# Calculated effective electron mass, elastic constant C11 and elastic constant C12 of crystals that contain calcium

Below are the effective electron mass, elastic constant C11 and elastic constant C12 of 9 crystals that contain calcium. They were calculated, not measured. The method was PBE, and the program was VASP 6.6.1.

| crystal | electron mass (mₑ) | C11 (GPa) | C12 (GPa) |
|---|---|---|---|
| Ca3PI3 (Pm-3m) | 0.381 | 71.3 | 11 |
| Ca3Se2S (P-6m2) | 0.566 | 88.7 | 31 |
| CaSnO3 (cubic perovskite) | 0.203 | 291.4 | 77 |
| Sr2CaO3 (P-3m1) | 0.537 | 166.3 | 52 |
| Ca2ZrPbO6 (P4/mmm) | 0.313 | 221.3 | 121 |
| CaMg2N2 (P-3m1) | 0.210 | 212.1 | 60 |
| CsCaH3 (cubic perovskite) | 0.468 | 48.4 | 11 |
| CaHfO3 (cubic perovskite) | 0.514 | 357.2 | 72 |
| Ca2ZrHfO6 (P4/mmm) | 0.526 | 273.3 | 140 |

The largest effective electron mass in the table belongs to Ca3Se2S, with 0.566 mₑ. The smallest belongs to CaSnO3, with 0.203 mₑ. No clear tendency links the effective electron mass to the elastic constant C11 here.